### Crystals of space group R-3m that contain tellurium: lattice parameter c, mean nearest-neighbour distance and density

Values of lattice parameter c, mean nearest-neighbour distance and density for 6 crystals of space group R-3m that contain tellurium. They were calculated in UPET 0.3.1 with PET-OMAD-S+D3(BJ). Mean atomic mass does not depend on the calculations. The formula fixes it.

| crystal | mean atomic mass (u) | c (Å) | mean nearest-neighbour distance (Å) | density (g/cm³) |
|---|---|---|---|---|
| As2Te2Se | 96.8 | 27.450 | 2.78 | 6.67 |
| Sb2TeSe2 | 105.8 | 27.877 | 2.85 | 6.68 |
| Sb2Te2Se | 115.5 | 28.497 | 2.96 | 6.85 |
| Sb2Te3 | 125.3 | 28.994 | 3.00 | 7.02 |
| Bi2TeSe2 | 140.7 | 28.143 | 2.91 | 8.29 |
| Bi2Te3 | 160.2 | 29.691 | 3.06 | 8.43 |

Ranking by lattice parameter c gives exactly the ranking by mean nearest-neighbour distance. The lattice parameter c of Bi2Te3 is 29.691 Å, the largest here. The lattice parameter c of As2Te2Se is 27.450 Å, the smallest here.